**Crystals of space group I-42m: mean nearest-neighbour distance and minimum direct gap**

The table below lists the mean nearest-neighbour distance and minimum direct gap of 7 crystals of space group I-42m, calculated with PBE in SIESTA.

```
crystal    mean nearest-neighbour distance (Å)  minimum direct gap (eV)
La2WO6                                  2.0816                      4.2
Na3VO4                                  1.9615                      4.0
LaYGa2O6                                2.0753                      3.4
LaYSc2O6                                2.1401                      3.3
Cd4Te3Se                                2.7685                      0.6
ZnAg2GeS4                               2.3794                      0.5
ZnAg2SnS4                               2.4575                      0.2
```

The mean nearest-neighbour distance ranges from 1.9615 Å for Na3VO4 to 2.7685 Å for Cd4Te3Se. A larger mean nearest-neighbour distance mostly goes with a smaller minimum direct gap in this table. The trend does not hold for every pair. La2WO6 has the larger mean nearest-neighbour distance (2.0816 Å against 1.9615 Å), yet its minimum direct gap is larger than that of Na3VO4 (4.2 eV against 4.0 eV).